# Crystals that contain calcium compared by mean nearest-neighbour distance and band gap

The table below lists the calculated mean nearest-neighbour distance and band gap of 11 crystals that contain calcium. All values were obtained with r2SCAN in the unnamed plane-wave code.

```
crystal	mean nearest-neighbour distance (Å)	band gap (eV)
CaPbF4 (P4/mmm)	2.421	4.821
Ca2SeS (P-6m2)	2.832	3.036
BaCaTi2O6 (I-42m)	2.100	2.381
CaZrC4 (P-1)	1.661	0.000
BaCaSO (Cmcm)	2.516	2.635
BaCaPb4 (Pnma)	3.220	0.000
CaWPb2O6 (I4/m)	2.095	2.420
CaTi2PbTeO5 (Amm2)	2.040	0.258
CaHgF3 (R3c)	2.304	0.000
SrCa2 (C2/c)	4.020	0.000
CaZrO3 (cubic perovskite)	2.226	3.897
```

The band gap does not follow the mean nearest-neighbour distance in any evident way for this set of crystals.